**Data for crystals that contain yttrium: effective hole mass and minimum direct gap**

Values of effective hole mass and minimum direct gap are given for 10 crystals that contain yttrium. They were obtained from PBEsol calculations run in Quantum ESPRESSO. Unlike the other columns, the mean atomic mass requires no calculation beyond the formula.

| crystal | mean atomic mass (u) | hole mass (mₑ) | minimum direct gap (eV) |
|---|---|---|---|
| LaYAl2Se6 (R32) | 75.56 | 0.3 | 0.65 |
| YAlAsN (P3m1) | 51.20 | 0.3 | 2.15 |
| Y2GaN3 (P3m1) | 48.26 | 2.3 | 1.54 |
| YSc4In3N8 (Pm) | 45.33 | 0.6 | 1.15 |
| LaYSc2O6 (P3m1) | 41.37 | 1.3 | 3.41 |
| YSc3InN5 (Cm) | 40.86 | 0.5 | 1.23 |
| YAl2InN4 (Pmm2) | 39.21 | 0.4 | 1.25 |
| YScTi2O7 (C2) | 31.05 | 1.6 | 3.86 |
| YNbSi2O8 (I-4) | 30.50 | 1.5 | 2.80 |
| YScAl2O6 (P-3m1) | 28.38 | 1.2 | 4.22 |

The minimum direct gap is largest for YScAl2O6 and smallest for LaYAl2Se6, at 4.22 eV and 0.65 eV respectively. A higher mean atomic mass mostly goes with a smaller minimum direct gap in these crystals. The trend does not hold for YAlAsN relative to YSc3InN5: mean atomic mass 51.20 u against 40.86 u, minimum direct gap 2.15 eV against 1.23 eV. The crystal with the higher mean atomic mass thus has the larger minimum direct gap. For the 4 members that contain oxygen, the mean minimum direct gap is 3.57 eV. For all other members it is 1.33 eV. Similar mean atomic mass does not imply similar minimum direct gap: LaYSc2O6 and YSc3InN5 have values of mean atomic mass of 41.37 u and 40.86 u, yet values of minimum direct gap of 3.41 eV and 1.23 eV.